# Computed density of states near the Fermi level, change in volume per atom, substitution energy and distance to the site's neighbours of point defects in crystals that contain silicon

Here 13 point defects in crystals that contain silicon are listed with density of states near the Fermi level, change in volume per atom, substitution energy and distance to the site's neighbours. These values were calculated in the unnamed code with r2SCAN.

<table>
<tr><th>crystal</th><th>crystal structure</th><th>defect</th><th>DOS within 0.4 eV of the Fermi level (states/eV per atom)</th><th>change in volume (%)</th><th>substitution energy (eV)</th><th>mean distance to neighbours (Å)</th></tr>
<tr><td>TiCoNiSi6</td><td>P3m1</td><td>Ge-doped, cell of 36 atoms</td><td>0.248</td><td>0.578</td><td>0.7</td><td>2.596</td></tr>
<tr><td>Zr3Ti3SiGe2</td><td>P-62m</td><td>Bi-doped, cell of 54 atoms</td><td>0.623</td><td>1.100</td><td>1.2</td><td>2.909</td></tr>
<tr><td>MoSiC2</td><td>P6_3mc</td><td>Ga-doped, cell of 32 atoms</td><td>0.397</td><td>1.068</td><td>1.0</td><td>2.023</td></tr>
<tr><td>Si2GeC</td><td>P3m1</td><td>N-doped, cell of 48 atoms</td><td>0.138</td><td>0.703</td><td>-0.4</td><td>2.073</td></tr>
<tr><td>CoSi2</td><td>fluorite</td><td>Ge-doped, cell of 24 atoms</td><td>0.203</td><td>3.676</td><td>2.6</td><td>2.521</td></tr>
<tr><td>WSiGe</td><td>Cm</td><td>Ga-doped, cell of 36 atoms</td><td>0.195</td><td>0.446</td><td>0.2</td><td>2.692</td></tr>
<tr><td>ZrTiSi2</td><td>Pmc2_1</td><td>Al-doped, cell of 32 atoms</td><td>0.362</td><td>0.772</td><td>0.8</td><td>2.690</td></tr>
<tr><td>TiCoSi</td><td>P-62m</td><td>Ni-doped, cell of 27 atoms</td><td>0.630</td><td>0.190</td><td>-0.2</td><td>2.629</td></tr>
<tr><td>CaSi2</td><td>R-3m</td><td>La-doped, cell of 24 atoms</td><td>0.208</td><td>0.536</td><td>-0.3</td><td>3.111</td></tr>
<tr><td>Ta2SiGe</td><td>Imm2</td><td>Ga-doped, cell of 32 atoms</td><td>0.355</td><td>0.170</td><td>0.2</td><td>2.868</td></tr>
<tr><td>Ti5Si3</td><td>P6_3/mcm</td><td>Sb-doped, cell of 48 atoms</td><td>0.659</td><td>1.250</td><td>0.9</td><td>2.807</td></tr>
<tr><td>WSiC2</td><td>P3m1</td><td>Al-doped, cell of 48 atoms</td><td>0.322</td><td>0.662</td><td>0.0</td><td>2.003</td></tr>
<tr><td>Si9C</td><td>I-4m2</td><td>P-doped, cell of 50 atoms</td><td>0.091</td><td>0.402</td><td>0.1</td><td>2.368</td></tr>
</table>

Where the change in volume per atom is larger, the substitution energy is usually higher too. One exception is N-doped Si2GeC. Its change in volume per atom of 0.703 % exceeds the 0.170 % of Ga-doped Ta2SiGe. Its substitution energy, -0.4 eV, is nevertheless lower than the 0.2 eV of Ga-doped Ta2SiGe. The substitution energy is highest for Ge-doped CoSi2 (2.6 eV). It is lowest for N-doped Si2GeC (-0.4 eV). The defects are neutral. Their energies refer to atoms exchanged with the pure elements.